The table lists estimated Vickers hardness and maximum zone-centre phonon frequency without LO shift for 8 crystals that contain phosphorus. I calculated every value with MACE-MPA-0, running MACE 0.3.16. One caveat: calculations like these can't show that every crystal here can be made, and some exist only on paper.

```
crystal            estimated Vickers hardness (GPa)  max. phonon at Γ, no LO shift (cm⁻¹)
GaB2PN2 (I-4m2)                                13.7                                 700.7
Al5GaP3N3 (Cm)                                  6.5                                 603.6
Al4AsP3 (R3m)                                   6.3                                 445.7
Al4Ga2As5P (P3m1)                               5.2                                 389.1
AlIn2P2N (P3m1)                                 5.1                                 495.6
Ga4Sb3P (P-43m)                                 4.2                                 322.7
In5AsP4 (I-4m2)                                 4.1                                 317.3
In3SbP2 (I-4m2)                                 3.4                                 298.3
```

Broadly speaking, a crystal with a higher maximum zone-centre phonon frequency without LO shift also has a higher estimated Vickers hardness, but the pattern is not strict. AlIn2P2N doesn't follow this. Its maximum zone-centre phonon frequency without LO shift is higher than that of Al4AsP3 (495.6 cm⁻¹ against 445.7 cm⁻¹), yet its estimated Vickers hardness, 5.1 GPa, is lower than the 6.3 GPa of Al4AsP3. Taking the 3 crystals that contain nitrogen, the mean maximum zone-centre phonon frequency without LO shift is 600.0 cm⁻¹, against 354.6 cm⁻¹ for the rest. GaB2PN2 has the highest maximum zone-centre phonon frequency without LO shift in the table, at 700.7 cm⁻¹, and In3SbP2 the lowest, at 298.3 cm⁻¹.